We calculated the formation energy and volume per atom of 13 crystals that contain bismuth with PBEsol, using VASP, and collect the results in the table below.

```
crystal,structure,formation energy (eV/atom),volume per atom (Å³)
In4Ag3Bi,Pm,0.0134,22.7
Al4BiSbP2,Pmm2,-0.2024,25.0
BiTeSe,C2/m,-0.2084,31.3
Li4Ag2BiSb,P-4m2,-0.4233,18.2
RbSrBi,Imm2,-0.4703,42.3
NaLi5Bi2,P3m1,-0.5097,22.2
Al2Ga2Bi2S9,Pbam,-0.6344,22.8
AlAu2BiO4,P-3m1,-1.1423,13.7
NaBiO3,R-3,-1.2420,14.5
Sc6InBiN8,C2/m,-1.3686,12.0
K2BiSbO4,C2,-1.5181,18.6
LaPb2BiO6,R-3,-1.6808,16.4
CaLa2BiO6,R-3,-2.6373,16.2
```

- Values of the volume per atom span the interval between 12.0 Å³, found for Sc6InBiN8, and 42.3 Å³, found for RbSrBi.
- In general, the volume per atom increases with the formation energy, so that a higher formation energy mostly goes along with a larger volume per atom.
- For In4Ag3Bi and RbSrBi the trend is reversed: In4Ag3Bi has the higher formation energy of the two (0.0134 eV/atom against −0.4703 eV/atom), while its volume per atom is smaller (22.7 Å³ against 42.3 Å³).
- A further exception concerns Li4Ag2BiSb and Al2Ga2Bi2S9: Li4Ag2BiSb has the higher formation energy (−0.4233 eV/atom against −0.6344 eV/atom), yet its volume per atom of 18.2 Å³ is smaller than the 22.8 Å³ found for Al2Ga2Bi2S9.